## Calculated formation energy, volume per atom and density, crystals that contain germanium

Calculations with MACE-MPA-0 in MACE gave the formation energy, volume per atom and density of 8 crystals that contain germanium, which are listed in the table. The mean atomic mass was worked out from the formula and was not part of the computed results.

| crystal | structure | formation energy (eV/atom) | mean atomic mass (u) | volume per atom (Å³) | density (g/cm³) |
|---|---|---|---|---|---|
| Ge3Sn | P3m1 | 0.04 | 84.1 | 26.2 | 5.33 |
| ZnGeO3 | R32 | −1.65 | 37.2 | 10.2 | 6.03 |
| ZrGeO4 | I4_1/a | −2.69 | 38.0 | 10.9 | 5.80 |
| CoPtSiGe | Pmn2_1 | −0.47 | 88.7 | 14.3 | 10.31 |
| Si7Ge | Cm | 0.00 | 33.7 | 20.9 | 2.67 |
| Si5Ge5Pb2 | Pm | 0.20 | 76.5 | 24.8 | 5.13 |
| Hf4SiGeSn2O16 | Pmmm | −2.80 | 54.5 | 11.7 | 7.75 |
| Sr2ZrGeO6 | Fm-3m | −2.91 | 43.5 | 12.9 | 5.62 |

Where the volume per atom was larger, the formation energy was mostly higher too. An example that did not follow was Sr2ZrGeO6 against ZnGeO3. The volume per atom was 12.9 Å³ for Sr2ZrGeO6 and 10.2 Å³ for ZnGeO3, yet the formation energy of Sr2ZrGeO6 (−2.91 eV/atom) was lower than that of ZnGeO3 (−1.65 eV/atom).

Averaged over the 4 crystals that contain oxygen, the formation energy was −2.51 eV/atom. For the remaining crystals the mean was −0.06 eV/atom. Si5Ge5Pb2 came out with the highest formation energy (0.20 eV/atom), while Sr2ZrGeO6 had the lowest (−2.91 eV/atom).